# Calculated maximum atomic spin moment and band gap on the k-point mesh of crystals that contain potassium

Table 1 lists the maximum atomic spin moment and band gap on the k-point mesh of 11 crystals that contain potassium, calculated at the r2SCAN level with VASP. The crystal structures used here had previously been relaxed with PBE+U. A gap below 0.1 eV counts as zero. The mean atomic mass is not a calculated quantity but follows directly from the chemical formula.

| crystal | structure | mean atomic mass (u) | max. spin moment of an atom (μB) | gap on the k-point mesh (eV) |
|---|---|---|---|---|
| K2CrTlF6 | Fm-3m | 44.9 | 2.88 | 3.3 |
| K3YNi2O6 | Pnnm | 35.0 | 1.79 | 0.7 |
| K2Ni2O3 | P4_32_12 | 34.8 | 1.55 | 0.9 |
| KFeRuF6 | Imma | 34.4 | 3.93 | 0.0 |
| K2NiCuF6 | P4mm | 31.4 | 1.77 | 0.0 |
| K3Fe2CoF9 | P4/mmm | 30.6 | 3.75 | 0.0 |
| KNaNiO2 | Cccm | 30.6 | 1.59 | 0.8 |
| KFeNiF6 | C2/c | 29.7 | 4.26 | 1.2 |
| KNiSiO4 | P6_3 | 27.1 | 2.00 | 1.4 |
| K2NaV3F12 | R-3m | 26.8 | 1.89 | 0.0 |
| KCrSiO4 | P2_1 | 26.2 | 2.78 | 1.3 |

In the present data, mean atomic mass and maximum atomic spin moment vary largely independently of each other. Similar mean atomic masses do not guarantee similar maximum atomic spin moments: K3YNi2O6 and KFeRuF6 have mean atomic masses of 35.0 u and 34.4 u but maximum atomic spin moments of 1.79 μB and 3.93 μB.